## Values of defect formation energy and outward shift of the neighbours in nickel vacancies

We computed the defect formation energy and outward shift of the neighbours of 16 nickel vacancies at the PBE level in VASP 6.6.1, and the table gathers the values.

| crystal | crystal structure | defect | defect formation energy (eV) | mean outward shift of neighbours (Å) |
|---|---|---|---|---|
| SrNi2As2 | I4/mmm | Ni vacancy, +1.2% biaxial strain in the (001) plane, cell of 24 atoms | 0.51 | -0.01 |
| Zr2Ni | I4/mcm | Ni vacancy, cell of 23 atoms | 1.94 | 0.00 |
| FeNi3 | Cu3Au type | Ni vacancy, cell of 31 atoms | 1.55 | -0.03 |
| LuNiSb | half-Heusler | Ni vacancy, cell of 23 atoms | 0.78 | -0.04 |
| LiAl2Ni | Heusler | Ni vacancy, cell of 31 atoms | 2.55 | 0.01 |
| Al3Co2Ni | P-3m1 | Ni vacancy, cell of 35 atoms | 1.27 | -0.10 |
| GaNi6Sn | P-6m2 | Ni vacancy (site 2 of 2), cell of 23 atoms | 0.91 | -0.02 |
| Al3Ni2 | P-3m1 | Ni vacancy, cell of 29 atoms | 2.01 | -0.01 |
| MnInNi2 | Heusler | Ni vacancy, cell of 31 atoms | 0.45 | -0.06 |
| Ni2Si | antifluorite | Ni vacancy, cell of 23 atoms | 1.54 | -0.08 |
| Al4NiRhRu2 | R-3m | Ni vacancy, cell of 31 atoms | 2.06 | -0.05 |
| Be4NiSi | F-43m | Ni vacancy, cell of 23 atoms | 2.25 | 0.00 |
| NiAs2 | Pa-3 | Ni vacancy, cell of 23 atoms | 1.99 | -0.03 |
| NiPdAs | P-62m | Ni vacancy, cell of 26 atoms | 0.42 | -0.02 |
| TiNiSi2 | P4/mmm | Ni vacancy, cell of 31 atoms | 0.97 | 0.00 |
| LaNi2P2 | I4/mmm | Ni vacancy, cell of 24 atoms | 0.82 | 0.02 |

Knowing the defect formation energy of a crystal in this set says little about its outward shift of the neighbours. Looking at the outward shift of the neighbours, the largest value belongs to the Ni vacancy in LaNi2P2 (0.02 Å) and the smallest to the Ni vacancy in Al3Co2Ni (-0.10 Å). The energies below are for neutral defects, where atoms are exchanged with the pure elements.